Crystals that contain platinum: computed Drude plasma energy, product of resistivity and mean free path, electron mean free path at 300 K and mean nearest-neighbour distance

The following Drude plasma energy, product of resistivity and mean free path, electron mean free path at 300 K and mean nearest-neighbour distance of 14 crystals that contain platinum were calculated with the unnamed plane-wave code at the r2SCAN level.

| crystal | Drude plasma energy (eV) | resistivity × mean free path (×10⁻¹⁶ Ω m²) | electron mean free path at 300 K (nm) | mean nearest-neighbour distance (Å) |
|---|---|---|---|---|
| PtRh (P4/mmm) | 9.127 | 3.314 | 5.39 | 2.736 |
| Pt3Rh (P4/mmm) | 7.534 | 3.960 | 3.93 | 2.728 |
| Pd3Pt (P-6m2) | 6.373 | 4.887 | 3.72 | 2.739 |
| Pt3Ru (P4/mmm) | 7.067 | 5.457 | 6.11 | 2.707 |
| Al2NiPt (Heusler) | 7.415 | 7.909 | 13.55 | 2.576 |
| CuPt (WC type) | 7.103 | 8.155 | 19.96 | 2.654 |
| Al3Ni2Pt (P4/mmm) | 6.769 | 8.480 | 12.78 | 2.515 |
| YPt3 (Cu3Au type) | 5.006 | 10.955 | 11.41 | 2.896 |
| SrGa3Pt (I4mm) | 5.634 | 12.758 | 7.56 | 2.667 |
| Al3PtRu2 (Cmmm) | 5.239 | 15.420 | 40.21 | 2.569 |
| Pt2W (Cmcm) | 3.992 | 16.355 | 9.21 | 2.734 |
| PdPtTe4 (P-3m1) | 4.395 | 17.565 | 6.97 | 2.712 |
| Al2PtRu (P4/mmm) | 4.974 | 20.133 | 76.30 | 2.606 |
| Pt2SiGe (P4mm) | 4.703 | 22.470 | 20.39 | 2.476 |

Crystals with a longer electron mean free path at 300 K mostly have a smaller mean nearest-neighbour distance, though not without exception. The tendency does not hold for YPt3 and Pt3Rh. With a longer electron mean free path at 300 K (11.41 nm against 3.93 nm), YPt3 still has a larger mean nearest-neighbour distance (2.896 Å against 2.728 Å). Among these crystals, the longest electron mean free path at 300 K belongs to Al2PtRu and the shortest electron mean free path at 300 K to Pd3Pt. The 3 crystals that contain ruthenium have a mean electron mean free path at 300 K of 40.87 nm, the others one of 10.44 nm.